Computed density and volume per atom for a set of crystals of space group Cm

We calculate the density and volume per atom of 16 crystals of space group Cm with PET-OMAD-S, using UPET, and collect the results in the table below.

| crystal | density (g/cm³) | volume per atom (Å³) |
|---|---|---|
| GaIn3P4 | 4.650 | 24.018 |
| Al3Ga2InAs6 | 4.587 | 23.672 |
| GaInO3 | 6.442 | 11.988 |
| Si5Sn3 | 4.138 | 24.909 |
| Ta5WN6 | 14.580 | 11.129 |
| In2AsP | 5.203 | 26.769 |
| Cs4Mg2SbAsI2 | 3.922 | 43.636 |
| AlInO3 | 5.667 | 11.124 |
| Al2Ga2InSb5 | 5.095 | 29.890 |
| MgZnCd2Te4 | 5.284 | 32.402 |
| AlInP2 | 3.717 | 22.755 |
| Al3Ga3As2N4 | 4.934 | 13.911 |
| GeSn | 5.547 | 28.641 |
| Si5Ge6Sn | 4.317 | 22.276 |
| Si2GeC5 | 4.145 | 9.457 |
| Si4Ge5Sn | 4.392 | 22.465 |

In this table the density does not follow the volume per atom in any clear way. The density of a crystal is its mean atomic mass over its volume per atom. A factor of 1.6605 converts u per Å³ into g/cm³. The density is highest for Ta5WN6, at 14.580 g/cm³, and lowest for AlInP2, at 3.717 g/cm³.